**Summary of maximum gap near the Fermi level, defect formation energy and maximum shift of a host atom for point defects in crystals that contain zinc**

The following table gives the maximum gap near the Fermi level, defect formation energy and maximum shift of a host atom of 9 point defects in crystals that contain zinc, as calculated in the unnamed code with PBEsol.

| crystal | crystal structure | defect | max. gap near the Fermi level (eV) | defect formation energy (eV) | max. shift of a host atom (Å) |
|---|---|---|---|---|---|
| MgZn5Te3Se3 | P3m1 | Se interstitial, cell of 37 atoms | 0.57 | 0.76 | 1.31 |
| Mg2ZnCdO4 | P4/mmm | F interstitial, cell of 33 atoms | 0.91 | -0.23 | 1.27 |
| Zn2CdHgS4 | Cm | S vacancy (next to 3 Cd and 1 Zn), +1% biaxial strain in the (10-10) plane, cell of 31 atoms | 1.00 | 2.52 | 0.49 |
| MgZn4Se4S | R3m | Se vacancy (site 1 of 4), cell of 29 atoms | 1.30 | 3.32 | 0.37 |
| MgZnO2 | C2/m | O vacancy (next to 4 Mg and 2 Zn), cell of 23 atoms | 1.33 | 5.57 | 0.41 |
| MgZnSn2O6 | R3 | O vacancy (site 1 of 2), cell of 39 atoms | 1.57 | 3.86 | 0.25 |
| ZnAlGaSe4 | I-4 | Ga-on-Al antisite, cell of 35 atoms | 1.79 | 0.61 | 0.02 |
| Mg2ZnO3 | P-3m1 | O vacancy (next to 3 Mg and 3 Zn), cell of 23 atoms | 1.92 | 5.28 | 0.14 |
| ScZnAlO4 | R3m | Zn interstitial, cell of 29 atoms | 2.01 | 4.79 | 0.37 |

At the upper end of the maximum gap near the Fermi level values is the Zn interstitial in ScZnAlO4, with 2.01 eV. At the lower end is the Se interstitial in MgZn5Te3Se3, with 0.57 eV. The maximum gap near the Fermi level and the maximum shift of a host atom mostly move in opposite directions. A crystal with a larger maximum gap near the Fermi level usually has a smaller maximum shift of a host atom. Compare the Zn interstitial in ScZnAlO4 and the Ga-on-Al antisite in ZnAlGaSe4: the maximum gap near the Fermi level is larger for the Zn interstitial in ScZnAlO4 (2.01 eV as opposed to 1.79 eV), yet the maximum shift of a host atom of the Zn interstitial in ScZnAlO4 is larger, at 0.37 Å against 0.02 Å.

For these defects, which are neutral, the energies are based on exchanging atoms with the pure elements.